This table lists 15 crystals of space group C2/m with their longitudinal speed of sound, shear modulus and transverse speed of sound. All values were calculated with PET-OMAD-S in UPET.

| crystal | longitudinal speed of sound (km/s) | shear modulus (GPa) | transverse speed of sound (km/s) |
|---|---|---|---|
| ZrMo5N6 | 8.0 | 185 | 4.548 |
| Mg3ZnW4N8 | 6.8 | 171 | 4.018 |
| Zr2Hf5N7 | 6.2 | 150 | 3.517 |
| ZrNb7N8 | 7.6 | 139 | 4.088 |
| Zr4TeSeN4 | 6.0 | 71 | 3.264 |
| Cd2PdPt | 3.9 | 46 | 1.874 |
| Sr2CaMgCu4P4 | 5.4 | 46 | 3.113 |
| Y2C3N6 | 6.8 | 45 | 3.538 |
| Li6H5F | 9.6 | 44 | 6.192 |
| Mg2HgC3N6 | 5.6 | 31 | 2.648 |
| Cu3Au4PdSn4 | 3.5 | 27 | 1.503 |
| CdPb5S6 | 3.4 | 24 | 1.774 |
| Ca2MgC3N6 | 6.7 | 23 | 3.078 |
| NaTlSb2Se4 | 3.2 | 20 | 1.789 |
| Ba3Ge7Pb2 | 3.0 | 19 | 1.643 |

The highest longitudinal speed of sound in the table belongs to Li6H5F, at 9.6 km/s, and the lowest to Ba3Ge7Pb2, at 3.0 km/s. As a tendency, longitudinal speed of sound and transverse speed of sound rise together. Entries with a higher longitudinal speed of sound generally show a higher transverse speed of sound. Against this tendency, Cu3Au4PdSn4 has a higher longitudinal speed of sound than NaTlSb2Se4 (3.5 km/s against 3.2 km/s) but a lower transverse speed of sound (1.503 km/s against 1.789 km/s). Ca2MgC3N6 and Zr4TeSeN4 form a further exception. The longitudinal speed of sound of Ca2MgC3N6, 6.7 km/s, is higher than the 6.0 km/s of Zr4TeSeN4, whereas the transverse speed of sound of Ca2MgC3N6, 3.078 km/s, is lower than the 3.264 km/s of Zr4TeSeN4. Averaged over the 8 crystals that contain nitrogen, the longitudinal speed of sound is 6.7 km/s, against 4.6 km/s for the rest.